Sheets that contain selenium: minimum direct gap and ionisation energy

The following table gathers 6 sheets that contain selenium, together with their minimum direct gap and ionisation energy as calculated at the LDA level in the unnamed plane-wave code.

| crystal | form | minimum direct gap (eV) | ionisation energy (eV) |
|---|---|---|---|
| SnSeS | single layer | 0.9 | 6.283 |
| Y2Te2Se | single layer | 1.4 | 5.834 |
| Bi2Te2Se | single layer | 1.2 | 5.552 |
| HfSe2 | parallel, Se over Se | 1.3 | 5.550 |
| WSe2 | single layer | 1.7 | 5.353 |
| P2Te2Se | single layer | 0.6 | 4.615 |

If you compare the ionisation energy with the minimum direct gap, you will not find a consistent pattern in this table. Of all the crystals here, SnSeS has the highest ionisation energy (6.283 eV), while P2Te2Se has the lowest (4.615 eV).